Calculations with PBE+U, run in Quantum ESPRESSO, provide the band gap, mean nearest-neighbour distance and density of the 19 crystals that contain oxygen listed below. The column for mean atomic mass follows from the formula of each crystal and does not depend on the calculations.

```
crystal,band gap (eV),mean nearest-neighbour distance (Å),density (g/cm³),mean atomic mass (u)
TiC2O6 (C222),2.8,1.429,2.7,18.7
Si2N2O (Cmc2_1),4.9,1.677,2.7,20.0
TiGe2O6 (C222),4.0,1.762,2.9,32.1
TiO2 (I4_1/amd),2.4,1.953,3.8,26.6
CaTiO3 (cubic perovskite),2.3,2.104,3.8,27.2
CaTi2PbO6 (I4mm),2.5,1.983,5.4,43.9
ZnO (zinc blende),1.0,2.005,5.4,40.7
Sr2TiSnO6 (Fm-3m),2.9,2.157,5.5,43.8
SnSiO4 (Cmmm),1.8,1.854,5.7,35.1
NaTi2BiO6 (R3),2.8,1.999,5.8,42.4
BaTiO3 (R3m),2.5,2.094,5.8,46.6
V2BiSbO8 (P422),1.1,1.867,6.1,46.7
HfTiO4 (P2/c),3.1,1.973,6.2,48.4
Sr2HfTiO6 (Fm-3m),2.8,2.161,6.2,49.8
Ba2TiSnO6 (Amm2),1.8,2.158,6.3,53.7
Ba2HfTiO6 (Fm-3m),2.7,2.201,7.1,59.7
ZrTiPb2O6 (I4/m),2.4,2.140,8.0,64.9
ZrHfO4 (P-4m2),4.3,2.076,8.1,55.6
HfTiPb2O6 (P4mm),2.5,2.064,8.8,73.7
```

The mean nearest-neighbour distance is largest for Ba2HfTiO6, with 2.201 Å, and smallest for TiC2O6, with 1.429 Å. As a rule, those crystals whose mean atomic mass is higher also have a mean nearest-neighbour distance that is larger. An exception is V2BiSbO8 compared with CaTiO3. Its mean atomic mass is higher: 46.7 u versus 27.2 u. Its mean nearest-neighbour distance is smaller: 1.867 Å versus 2.104 Å.

Whether each of these crystals can actually be made is not settled by such calculations, and some are known only on paper.